Table of films with (010) faces with their band gap, ionisation energy, surface energy and mean nearest-neighbour distance

For 9 films with (010) faces, the table gives the band gap, ionisation energy, surface energy and mean nearest-neighbour distance that r2SCAN+D3(BJ) calculations in the unnamed plane-wave code yield.

```
crystal         crystal structure    film  band gap (eV)  ionisation energy (eV)  surface energy (J/m²)  mean nearest-neighbour distance (Å)
YTaO4(010)                   P2/c  11.1 Å          4.709                     7.9                   1.02                                 1.95
ScTaO4(010)                  P2/c  11.3 Å          4.543                     7.3                   1.25                                 1.93
NbAlO4(010)                  Pbcn  11.3 Å          3.206                     7.1                   1.43                                 1.83
KNa2Cl3(010)                 Immm  14.8 Å          5.785                     6.7                   0.23                                 2.82
Al2GaAsP2(010)               Imm2   5.9 Å          0.651                     5.7                   1.14                                 2.36
SrAgBiSe3(010)             P2_1/m  10.4 Å          1.671                     5.6                   0.65                                 2.74
AlGaInAs3(010)               Imm2   8.3 Å          1.289                     5.2                   0.83                                 2.47
Ag2GeTeS2(010)               Imm2  17.8 Å          0.513                     5.2                   0.42                                 2.37
In5AsP3N(010)                Imm2   6.1 Å          0.273                     4.9                   0.90                                 2.43
```

The ionisation energy ranges from 4.9 eV for In5AsP3N(010) to 7.9 eV for YTaO4(010). Crystals with a higher ionisation energy mostly have a larger band gap as well. ScTaO4(010) runs against this tendency: its ionisation energy is higher than that of KNa2Cl3(010) (7.3 eV against 6.7 eV), yet its band gap is smaller (4.543 eV against 5.785 eV). The 3 crystals that contain oxygen have a mean ionisation energy of 7.4 eV, the others a mean of 5.5 eV.